# Screening of crystals of space group Amm2 that contain silicon by minimum optical phonon frequency, electron–phonon coupling constant and formation energy

For this screening we calculated the minimum optical phonon frequency, electron–phonon coupling constant and formation energy of 8 crystals of space group Amm2 that contain silicon using PBEsol as implemented in the unnamed plane-wave code, and the results are collected in the table.

| crystal | min. optical phonon at Γ (cm⁻¹) | electron–phonon coupling λ | formation energy (eV/atom) |
|---|---|---|---|
| Ti3Nb3Si4 | 119 | 0.28 | -0.81 |
| TiNbSi4 | 152 | 0.45 | -0.59 |
| La2AlSi | 89 | 0.58 | -0.58 |
| Mo2Si3Ge | 176 | 0.10 | -0.50 |
| V2Si3Ge | 172 | 0.23 | -0.43 |
| VWSi2Ge2 | 137 | 0.19 | -0.29 |
| La2InSi | 80 | 0.53 | -0.59 |
| Ta2Si3Ge | 116 | 0.28 | -0.44 |

Crystals with a higher minimum optical phonon frequency mostly have a smaller electron–phonon coupling constant, though the trend is not strict. An exception to this trend shows up with TiNbSi4 and Ti3Nb3Si4. Although TiNbSi4 has the higher minimum optical phonon frequency of the two (152 cm⁻¹ against 119 cm⁻¹), its electron–phonon coupling constant is larger, at 0.45 against 0.28.